The table below lists the minimum direct gaps of 14 crystals that contain indium, as I calculated them with HSE06 in VASP. For the structures I relied on a prior relaxation with LDA. Unlike the other columns, the mean atomic mass comes from the formula, not from the calculations.

| crystal | structure | minimum direct gap (eV) | mean atomic mass (u) |
|---|---|---|---|
| ScGaIn2O6 | R3 | 4.401 | 44.03 |
| ScInCu2O4 | C2/m | 2.831 | 43.86 |
| AlInCu2O4 | C2/m | 2.787 | 41.61 |
| Sc2InN3 | P-3m1 | 2.145 | 41.13 |
| Ga5InN6 | P3m1 | 2.136 | 45.62 |
| GaInP2 | P-4m2 | 2.007 | 61.62 |
| InCdS2Cl | P2/m | 1.813 | 65.36 |
| Sc3InN4 | Pm-3m | 1.756 | 38.21 |
| InP | zinc blende | 1.676 | 72.90 |
| GaIn3N4 | Cm | 1.174 | 58.78 |
| In2AsP | P-4m2 | 1.151 | 83.88 |
| InCuTe2 | I-42d | 1.082 | 108.39 |
| InAgAsI | R3m | 1.059 | 106.13 |
| Ga2InSb2As | I-4m2 | 0.679 | 95.45 |

The minimum direct gap of ScGaIn2O6, 4.401 eV, is the largest in the table, and that of Ga2InSb2As, 0.679 eV, is the smallest. The mean atomic mass and the minimum direct gap tend to move in opposite directions, with some exceptions. The tendency does not hold for ScGaIn2O6 and Sc3InN4. The mean atomic mass of ScGaIn2O6 is higher (44.03 u against 38.21 u), but its minimum direct gap (4.401 eV) is larger than that of Sc3InN4 (1.756 eV). In mean atomic mass, ScGaIn2O6 and ScInCu2O4 are almost equal, at 44.03 u and 43.86 u. In minimum direct gap they are not, at 4.401 eV and 2.831 eV.